Table of surface energy and work function: films that contain tantalum

This table holds the surface energy and work function of 11 films that contain tantalum, calculated with PBE in CP2K.

| crystal | crystal structure | film | surface energy (J/m²) | work function (eV) |
|---|---|---|---|---|
| ZrTaCN(11-20) | R3m | 4.8 Å | 3.0 | 3.71 |
| TaVN(100) | P4/nmm | 7.7 Å | 3.0 | 3.83 |
| Ta3B4(010) | Immm | 6.5 Å | 3.8 | 4.74 |
| TaNb2C3(001) | Immm | 9.5 Å | 2.9 | 3.78 |
| TaNbSb2(010) | Imm2 | 5.6 Å | 1.5 | 4.30 |
| Ta3Nb(010) | Cmmm | 9.4 Å | 2.3 | 4.87 |
| ZrTa2C3(001) | Immm | 4.8 Å | 3.9 | 4.40 |
| TaVC2(110) | P4/mmm | 4.4 Å | 1.7 | 3.68 |
| TaW(010) | Cmmm | 11.6 Å | 2.8 | 4.92 |
| Ti3Ta2NbC6(100) | C2/m | 9.3 Å | 3.6 | 4.06 |
| TiTaSi4(110) | F222 | 4.2 Å | 2.0 | 4.16 |

In this set, knowing the surface energy of a crystal tells me little about its work function. ZrTa2C3(001) has the highest surface energy in the table, 3.9 J/m², and TaNbSb2(010) has the lowest surface energy, 1.5 J/m².